For 15 point defects in crystals that contain bromine, the defect formation energy and outward shift of the neighbours were calculated with PET-OMat-S in UPET, and the table gathers the results.

```
crystal     crystal structure                                                                      defect  defect formation energy (eV)  mean outward shift of neighbours (Å)
LiCrAsBr                 P3m1                                                Cr vacancy, cell of 35 atoms                           0.9                                  0.03
KInBr2                  P-3m1                                          In-on-K antisite, cell of 36 atoms                           2.1                                  0.00
SrCaBr4                  R-3m                                                Sr vacancy, cell of 23 atoms                           7.9                                  0.11
Li6BrClO2              P4/mmm                                         Br-on-Cl antisite, cell of 40 atoms                           0.7                                  0.03
K5Br2Cl3                 C2/m                           Br-on-Cl antisite (site 2 of 2), cell of 30 atoms                           0.5                                  0.07
Li2BrCl                  R-3m                                         Cl-on-Br antisite, cell of 28 atoms                          −0.6                                 −0.11
NaBiBr2F2                P4mm  Br-on-Na antisite, +2% biaxial strain in the (001) plane, cell of 24 atoms                           5.3                                  0.18
CaMgAsBr                 Pmm2                                                Mg vacancy, cell of 31 atoms                           2.6                                  0.29
CdBr2                       –                                         Cd vacancy, sheet, cell of 35 atoms                           1.3                                  0.11
Ca2BrN                   R-3m                                                Ca vacancy, cell of 27 atoms                           4.9                                  0.25
RbTl5BrCl5               Pmmm                           Br-on-Cl antisite (site 1 of 3), cell of 24 atoms                           0.4                                  0.07
RbBr                rock salt                                                Br vacancy, cell of 31 atoms                           3.8                                  0.14
BaBr2                    Pnma                                                Ba vacancy, cell of 23 atoms                           0.4                                 −0.08
Cs2BrCl                P4/mmm                                                Cs vacancy, cell of 31 atoms                           2.9                                  0.14
LiBr                rock salt                                                Br vacancy, cell of 53 atoms                           3.1                                  0.27
```

The highest defect formation energy in the table belongs to the Sr vacancy in SrCaBr4, at 7.9 eV, and the lowest defect formation energy to the Cl-on-Br antisite in Li2BrCl, at −0.6 eV. A higher defect formation energy generally goes with a larger outward shift of the neighbours here, although individual crystals may not follow it. The rule does not hold for every pair. The Sr vacancy in SrCaBr4 has a higher defect formation energy than the Mg vacancy in CaMgAsBr (7.9 eV against 2.6 eV), yet a smaller outward shift of the neighbours (0.11 Å against 0.29 Å). The In-on-K antisite in KInBr2 and the Br-on-Cl antisite in K5Br2Cl3 break the pattern as well. At 2.1 eV, the In-on-K antisite in KInBr2 has the higher defect formation energy of the two, compared with 0.5 eV for the Br-on-Cl antisite in K5Br2Cl3, and its outward shift of the neighbours is nevertheless smaller, at 0.00 Å against 0.07 Å.

Each defect is neutral, and any atom added or removed is taken from or given to the pure element.